The table below lists the mean nearest-neighbour distance and work function of 13 sheets that contain vanadium, as calculated with PBEsol in the unnamed plane-wave code.

| crystal | mean nearest-neighbour distance (Å) | work function (eV) |
|---|---|---|
| VNi3Te8 | 2.5457 | 4.537 |
| Zr2VWTe8 | 2.7555 | 4.663 |
| VCr2Te4S2 | 2.4079 | 4.729 |
| VPd5Br2 | 2.6611 | 4.805 |
| VWTe4 | 2.6699 | 4.896 |
| VCr2Te4Se2 | 2.5221 | 4.911 |
| VBrO | 2.1296 | 4.933 |
| VClO | 2.0783 | 5.210 |
| VWSe4 | 2.4848 | 5.372 |
| VMoS4 | 2.3460 | 5.391 |
| TiVSnS6 | 2.3821 | 5.871 |
| VWS4 | 2.3483 | 5.902 |
| TiVPbS6 | 2.3527 | 6.014 |

The smallest work function was calculated for VNi3Te8, 4.537 eV, whereas TiVPbS6 reaches the largest work function in the set, 6.014 eV. The work functions roughly run against the mean nearest-neighbour distances, with the smaller work functions found mostly among the crystals of larger mean nearest-neighbour distance. A counterexample is TiVSnS6, whose mean nearest-neighbour distance (2.3821 Å) is larger than that of VBrO (2.1296 Å) but whose work function (5.871 eV) is larger than the value for VBrO (4.933 eV). VCr2Te4S2 and TiVSnS6 have nearly the same mean nearest-neighbour distance (2.4079 Å and 2.3821 Å) but clearly different work functions (4.729 eV and 5.871 eV). A mean work function of 4.747 eV is obtained for the 5 crystals that contain tellurium, compared with 5.437 eV for the others.